# Ionisation energy and electron affinity of films with (001) faces

Here are calculated ionisation energy and electron affinity for 9 films with (001) faces. The calculations were done with PBEsol in GPAW. Before these calculations, the structures had been relaxed with r2SCAN.

```
crystal,crystal structure,film,ionisation energy (eV),electron affinity (eV)
InCl(001),Cmcm,11.3 Å,5.11,3.39
SiO2(001),P4_12_12,8.9 Å,7.79,3.75
SiGeO4(001),P2/c,7.0 Å,7.00,4.20
SnS2(001),Fd-3m,5.2 Å,5.69,4.52
AgCl(001),rock salt,5.5 Å,5.82,4.56
PtSbAs(001),P2_13,12.4 Å,4.89,4.82
AgReO4(001),I4_1/a,8.5 Å,7.11,5.30
GeO2(001),P4_12_12,5.4 Å,7.75,5.36
PbO2(001),rutile,5.1 Å,6.04,5.91
```

In this set, electron affinity and ionisation energy do not seem to be related in any clear way. Electron affinity ranges from 3.39 eV for InCl(001) up to 5.91 eV for PbO2(001).